# Table of effective electron mass and band gap for crystals of four elements

For 14 crystals of four elements, effective electron mass and band gap were computed at the PBE+D4 level with CP2K, as listed below. The crystal structures had been relaxed with PBEsol before these calculations. Unlike the other columns, mean atomic mass follows directly from the formula.

```
crystal	structure	electron mass (mₑ)	band gap (eV)	mean atomic mass (u)
AlIn3As2P2	Fmm2	0.055	0.65	73
Zn2HgSeS2	Imm2	0.088	0.62	79
AlInAsP	I2_12_12_1	0.103	1.26	62
Mg3Zn4CdO8	Pm	0.200	0.88	36
Na2Cu3AgCl6	P31m	0.292	0.76	46
Al3InAs2P2	Fmm2	0.320	1.29	51
Cs2LiSbI6	Fm-3m	0.327	1.67	116
Mg2AlTlI8	Cmmm	0.474	0.30	108
AlGaCu2O4	P312	0.546	1.40	36
AlGaCu2O4	P-31m	0.552	1.42	36
Mg2AlTlCl8	Cmmm	0.643	3.18	47
LaLuAl2O6	I-42m	0.659	3.84	46
GaIn3C6N12	R3	0.865	2.08	30
Cs2BrClO6	Cm	1.029	3.96	48
```

Of all entries, Cs2BrClO6 reaches the largest effective electron mass (1.029 mₑ), while AlIn3As2P2 has the smallest (0.055 mₑ). As a rule, the entries with larger effective electron masses also show larger band gaps. Compare Mg2AlTlI8 with AlInAsP: effective electron mass 0.474 mₑ and 0.103 mₑ, band gap 0.30 eV and 1.26 eV. Here the larger effective electron mass comes with the smaller band gap. Mean effective electron mass: 0.159 mₑ for the 3 entries that contain phosphorus, 0.516 mₑ for the rest.